Minimum direct gaps of crystals of space group I-4m2: calculated values

In the table, calculated values of the minimum direct gaps are given for 8 crystals of space group I-4m2. The calculations were performed with VASP 6.6.1 at the rSCAN level. The calculations were based on structures relaxed in advance with PBE. The mean atomic mass was determined from the formula of each crystal, not from the calculations.

```
crystal,mean atomic mass (u),minimum direct gap (eV)
Na5SrCaP3,34,1.238
YScAl2Ga4N8,36,2.622
AlGa4N5,38,2.374
HfSi2SnO8,40,3.172
AlGa4P5,46,1.886
AlGa4As5,68,0.858
AlGa4Sb5,91,0.323
MgHg2Te2Se,127,0.379
```

The extremes of the minimum direct gap are given by HfSi2SnO8 with 3.172 eV at the upper end and by AlGa4Sb5 with 0.323 eV at the lower end. Where the minimum direct gap is larger, the mean atomic mass is mostly lower. Not every pair fits. For HfSi2SnO8 the minimum direct gap is 3.172 eV and the mean atomic mass is 40 u. For Na5SrCaP3 they are 1.238 eV and 34 u. The mean atomic mass of HfSi2SnO8 is higher, although its minimum direct gap is larger. Descending one group in the series AlGa4N5 2.374 eV, AlGa4P5 1.886 eV, AlGa4As5 0.858 eV, AlGa4Sb5 0.323 eV, with all other elements unchanged, leads to a lower minimum direct gap at each step.